The table lists the lattice parameters a of 14 crystals of space group P2_13, calculated with LDA in VASP 6.6.1. The mean atomic mass in the table is not a result of the calculations. It follows directly from the chemical formula.

| crystal | mean atomic mass (u) | a (Å) |
|---|---|---|
| BaPtGe | 135.0 | 6.693 |
| LaIrSi | 119.7 | 6.324 |
| GaPt | 132.4 | 4.870 |
| AlPt | 111.0 | 4.838 |
| RhGe | 87.8 | 4.816 |
| RuSi | 64.6 | 4.661 |
| BeAu | 103.0 | 4.628 |
| MnGe | 63.8 | 4.578 |
| FeGe | 64.2 | 4.543 |
| CoGe | 65.8 | 4.529 |
| NiSi | 43.4 | 4.432 |
| MnSi | 41.5 | 4.422 |
| FeSi | 42.0 | 4.373 |
| CoSi | 43.5 | 4.352 |

In most cases, the crystals with the higher mean atomic mass also have the larger lattice parameter a. The tendency does not hold for CoGe and MnGe. Although CoGe has a higher mean atomic mass, 65.8 u compared with 63.8 u, its lattice parameter a of 4.529 Å is smaller than the 4.578 Å of MnGe. BaPtGe shows the largest lattice parameter a, 6.693 Å. At the other end, CoSi has the smallest lattice parameter a, 4.352 Å. The mean atomic mass is almost equal for BaPtGe (135.0 u) and GaPt (132.4 u), whereas the lattice parameter a is 6.693 Å and 4.870 Å, respectively. The mean lattice parameter a is 5.467 Å among the 3 crystals that contain platinum and 4.696 Å among the others.